# Calculated density, band gap and lattice parameter a for crystals of space group Pnc2 that contain oxygen

Calculations with r2SCAN in the unnamed code give the density, band gap and lattice parameter a of the 6 crystals of space group Pnc2 that contain oxygen shown in the table.

| crystal | density (g/cm³) | band gap (eV) | a (Å) |
|---|---|---|---|
| TiVO4 | 4.54 | 0.00 | 4.83 |
| NbAlO4 | 5.04 | 3.55 | 4.82 |
| ZrTiO4 | 4.95 | 3.59 | 5.03 |
| HfSnO4 | 8.29 | 3.74 | 5.22 |
| TaAlO4 | 7.45 | 4.15 | 4.84 |
| ZrHfO4 | 7.47 | 5.01 | 5.23 |

Of all entries, ZrHfO4 has the largest lattice parameter a (5.23 Å) and NbAlO4 the smallest (4.82 Å). In general, the larger the band gap, the larger the lattice parameter a, although the trend is not strict. Compare NbAlO4 and TiVO4: the band gap is 3.55 eV for NbAlO4 and 0.00 eV for TiVO4, so NbAlO4 has the larger band gap. Its lattice parameter a, however, is smaller: 4.82 Å against 4.83 Å.